This page gives calculated band gap and volume per atom for 16 crystals of space group P4/mmm that contain oxygen. The calculations were done in SIESTA at the PW91 level. The mean atomic mass column is taken from the formula rather than from the calculations.

```
crystal     band gap (eV)  mean atomic mass (u)  volume per atom (Å³)
SrCaZr2O6             3.2                    41                14.337
SrHf2PbO6             3.1                    75                14.294
Sr2HfSnO6             2.0                    57                14.157
LiLaTi2O6             2.0                    34                11.853
Sr2ZrSnO6             1.9                    48                14.354
Sr2TiSnO6             1.9                    44                13.170
Sr2ZrTiO6             1.8                    41                13.466
LaTiSO2               0.0                    50                15.369
BaAl2SnO6             0.0                    41                11.209
Sr2NbSnO6             0.0                    48                14.159
WO2F                  0.0                    59                14.839
WBrO2                 0.0                    74                19.138
Sr2TiNbO6             0.0                    41                12.843
LiScNb2O6             0.0                    33                12.555
SrCaPb2O6             0.0                    64                15.959
Ba2LuCu3O6            0.0                    61                15.073
```

On the whole, the mean atomic mass and the volume per atom go up together: a higher mean atomic mass tends to come with a larger volume per atom. The trend breaks for SrHf2PbO6 and LaTiSO2. SrHf2PbO6 has a mean atomic mass of 75 u and LaTiSO2 one of 50 u, yet the volume per atom is 14.294 Å³ for SrHf2PbO6 and 15.369 Å³ for LaTiSO2, so smaller for SrHf2PbO6.

Keep in mind that PW91 tends to overestimate volumes a little, which makes the densities a bit too low.